For 6 crystals of space group P-43m that contain gold, the lattice parameter a, band gap and bulk modulus were calculated with PBEsol using the unnamed plane-wave code. The results are given in the table below.

```
crystal      a (Å)  band gap (eV)  bulk modulus (GPa)
In7CuAu4      6.45          0.000               75.43
In7Au4Sn      6.55          0.000               70.62
In7Au4Sb      6.57          0.000               71.06
Sc4Au4GeSn3   6.37          0.176              102.85
Sc4Au4Ge3Sn   6.26          0.256              106.27
Au4SO         4.94          1.088              101.42
```

A mean band gap of 0.000 eV was found for the 3 crystals that contain indium, against 0.507 eV for the others. On the whole, the band gap and the lattice parameter a moved in opposite directions: crystals whose band gap was larger mostly had a smaller lattice parameter a.